**Maximum gap near the Fermi level and maximum atomic spin moment across point defects in crystals that contain silicon, computed values**

Each of the 9 point defects in crystals that contain silicon in the table was calculated with DD-RSH-CAM in the unnamed code, and the columns give the maximum gap near the Fermi level and maximum atomic spin moment that came out. We did not relax the structures with the same method. They had been relaxed with r2SCAN before these calculations.

```
crystal  crystal structure                      defect  max. gap near the Fermi level (eV)  max. spin moment of an atom (μB)
ZrSiO4            I4_1/amd  Sb-doped, cell of 36 atoms                                3.56                             0.148
CdSiAs2              I-42d  Ge-doped, cell of 32 atoms                                0.73                             0.212
SiO2                 I-42d  Ga-doped, cell of 48 atoms                                7.73                             0.218
Y2Si2O7               C2/m  Sr-doped, cell of 33 atoms                                5.88                             0.371
ZnSiN2              Pna2_1  In-doped, cell of 32 atoms                                3.52                             0.379
HfSiO4            I4_1/amd  Zn-doped, cell of 48 atoms                                6.12                             0.426
BeSiN2              Pna2_1  In-doped, cell of 32 atoms                                5.46                             0.448
SrSiO3                C2/c  Ga-doped, cell of 30 atoms                                4.32                             0.792
Ni2SiO4             spinel  Cr-doped, cell of 28 atoms                                4.26                             1.868
```

We looked for a trend between the maximum gap near the Fermi level and the maximum atomic spin moment here and found none worth stating. The largest maximum gap near the Fermi level belongs to Ga-doped SiO2 (7.73 eV), the smallest maximum gap near the Fermi level to Ge-doped CdSiAs2 (0.73 eV).